**Calculated volume per atom and formation energy of crystals that contain aluminium**

The table below lists the volume per atom and formation energy of 14 crystals that contain aluminium, all calculated at the PBE level with the unnamed plane-wave code.

<table>
<tr><th>crystal</th><th>volume per atom (Å³)</th><th>formation energy (eV/atom)</th></tr>
<tr><td>Na6ZnAlSn (Cm)</td><td>28.62</td><td>−0.03</td></tr>
<tr><td>Al3In3Sb2AsP3 (P1)</td><td>26.68</td><td>−0.28</td></tr>
<tr><td>AlCuSiSe4 (Aem2)</td><td>23.59</td><td>−0.43</td></tr>
<tr><td>AlInP2 (R3m)</td><td>23.51</td><td>−0.41</td></tr>
<tr><td>Al2Ga2As3P (R3m)</td><td>22.88</td><td>−0.43</td></tr>
<tr><td>Nb2AlC (P6_3/mmc)</td><td>14.67</td><td>−0.58</td></tr>
<tr><td>Al4NiCu2 (R3m)</td><td>14.14</td><td>−0.05</td></tr>
<tr><td>Al3Ru4Ge (Im-3m)</td><td>13.55</td><td>−0.57</td></tr>
<tr><td>CaAl4O7 (C2/c)</td><td>12.77</td><td>−3.03</td></tr>
<tr><td>Al5Co2Cu3 (P4/mmm)</td><td>12.67</td><td>−0.35</td></tr>
<tr><td>AlNiCu (Cm)</td><td>12.36</td><td>−0.27</td></tr>
<tr><td>AlNiCu2 (F-43m)</td><td>12.09</td><td>−0.27</td></tr>
<tr><td>Al3B3AsN5 (Amm2)</td><td>11.87</td><td>−0.30</td></tr>
<tr><td>La3YAl4O12 (Im-3m)</td><td>10.87</td><td>−3.24</td></tr>
</table>

The volume per atom does not appear to follow the formation energy in any consistent way here. The extremes of formation energy are found in Na6ZnAlSn (−0.03 eV/atom) and La3YAl4O12 (−3.24 eV/atom).